## Density, density of states near the Fermi level and mean nearest-neighbour distance of crystals of space group P-62m

VASP calculations with PBEsol give the density, density of states near the Fermi level and mean nearest-neighbour distance listed here for 8 crystals of space group P-62m. The mean atomic mass follows directly from the composition and was not calculated.

| crystal | density (g/cm³) | mean atomic mass (u) | DOS within 0.2 eV of the Fermi level (states/eV per atom) | mean nearest-neighbour distance (Å) |
|---|---|---|---|---|
| La8S | 6.618 | 127 | 1.338 | 3.26 |
| ScHf5 | 11.977 | 156 | 0.659 | 3.08 |
| Sc2Si | 3.331 | 39 | 1.330 | 2.79 |
| MgGaAu | 9.253 | 97 | 0.273 | 2.72 |
| Zr2P | 6.522 | 71 | 0.680 | 2.70 |
| NiRu2 | 11.598 | 87 | 1.147 | 2.56 |
| PdPtSi | 12.856 | 110 | 0.180 | 2.44 |
| Na2LiH6 | 1.121 | 7 | 0.256 | 1.72 |

The mean nearest-neighbour distance is largest for La8S, at 3.26 Å, and smallest for Na2LiH6, at 1.72 Å. Where the density of states near the Fermi level is higher, the mean nearest-neighbour distance is usually larger too. NiRu2 does not fit this trend. Its density of states near the Fermi level is higher than that of ScHf5 (1.147 states/eV per atom against 0.659 states/eV per atom), yet its mean nearest-neighbour distance is smaller (2.56 Å against 3.08 Å).